### Point defects in crystals that contain germanium: maximum atomic spin moment and maximum gap near the Fermi level

Values: maximum atomic spin moment and maximum gap near the Fermi level of 8 point defects in crystals that contain germanium, obtained from optB88-vdW calculations run in VASP. The geometries come from an earlier relaxation with PBEsol.

```
crystal       crystal structure                                             defect  max. spin moment of an atom (μB)  max. gap near the Fermi level (eV)
Zr3GeO8                    Cmmm         Zr vacancy (site 1 of 2), cell of 23 atoms                              0.79                                 2.6
YNbGe2O8                    I-4  Nb-on-Ge antisite (site 2 of 2), cell of 24 atoms                              0.40                                 2.7
Ge3N4                     I-43d                          C-doped, cell of 28 atoms                              0.37                                 0.8
Si2GeN4                      Pm                          C-doped, cell of 28 atoms                              0.36                                 1.9
Mg4Si2GeSnN8                 P1         Mg vacancy (site 2 of 4), cell of 31 atoms                              0.31                                 2.2
GeO2                     P3_221                                           16.7% Al                              0.23                                 3.1
Mg2SiGeO6                    R3                Mg-on-Ge antisite, cell of 40 atoms                              0.16                                 4.7
Si3Ge3N8                    P-6         N vacancy (next to 3 Ge), cell of 27 atoms                              0.13                                 1.6
```

At the extremes of maximum gap near the Fermi level stand the Mg-on-Ge antisite in Mg2SiGeO6 with 4.7 eV and C-doped Ge3N4 with 0.8 eV. Sorting by maximum gap near the Fermi level gives no clear order in maximum atomic spin moment. The 4 crystals that contain oxygen average 3.3 eV in maximum gap near the Fermi level, the others 1.6 eV.